Crystals of three elements: calculated Young's modulus and elastic constant C11

The table below lists 7 crystals of three elements together with their Young's modulus and elastic constant C11, all of which were calculated with HSE06 in the unnamed plane-wave code.

```
crystal                    Young's modulus (GPa)  C11 (GPa)
Ti4C3N (Pm-3m)                             533.5      578.3
Sc2AlN3 (I4/mmm)                           414.3      466.5
Sc2InN3 (I4/mmm)                           344.2      419.9
CaGeO3 (cubic perovskite)                  332.0      360.7
SrTiO3 (R3m)                               175.6      309.3
CdBiO3 (R3)                                101.5      206.6
Y3InN (Pm-3m)                              170.7      186.7
```

The elastic constant C11 ranges from 186.7 GPa for Y3InN up to 578.3 GPa for Ti4C3N, so these two crystals mark the lowest and the highest elastic constant C11 in the table. Crystals with a higher Young's modulus tend to have a higher elastic constant C11 as well, although this is a tendency rather than a strict rule. Compare Y3InN with CdBiO3: Y3InN has the higher Young's modulus, 170.7 GPa against 101.5 GPa, while its elastic constant C11 of 186.7 GPa is lower than the 206.6 GPa of CdBiO3. A mean elastic constant C11 of 292.2 GPa is found for the 3 crystals that contain oxygen, against 412.8 GPa for all the rest.